Calculated formation energy, lattice parameter c and volume per atom of crystals of space group P6_3/mmc that contain boron

Here we turn to 7 crystals of space group P6_3/mmc that contain boron, whose formation energy, lattice parameter c and volume per atom were calculated with SevenNet-0. All calculations were made in SevenNet, and the table below sets out the results.

| crystal | formation energy (eV/atom) | c (Å) | volume per atom (Å³) |
|---|---|---|---|
| Ca3BPO3 | −2.3566 | 11.83 | 16.742 |
| Pb3BPO3 | −1.1492 | 12.02 | 18.599 |
| Sr3BPO3 | −2.3433 | 12.85 | 19.596 |
| VB2 | −0.6630 | 13.33 | 8.547 |
| MoB2 | −0.5171 | 13.99 | 9.248 |
| WB2 | −0.4344 | 14.08 | 9.277 |
| TaB2 | −0.6766 | 14.57 | 9.866 |

Of all the crystals in the table, WB2 has the highest formation energy, −0.4344 eV/atom, and Ca3BPO3 the lowest, −2.3566 eV/atom. A larger lattice parameter c mostly goes together with a higher formation energy in this table, although some crystals depart from this. One departure from the rule is found in TaB2, whose lattice parameter c of 14.57 Å is larger than the 13.99 Å of MoB2, while its formation energy of −0.6766 eV/atom is lower than the −0.5171 eV/atom of MoB2. Averaged over the 3 crystals that contain oxygen, the formation energy comes to −1.9497 eV/atom, compared with −0.5728 eV/atom for the rest.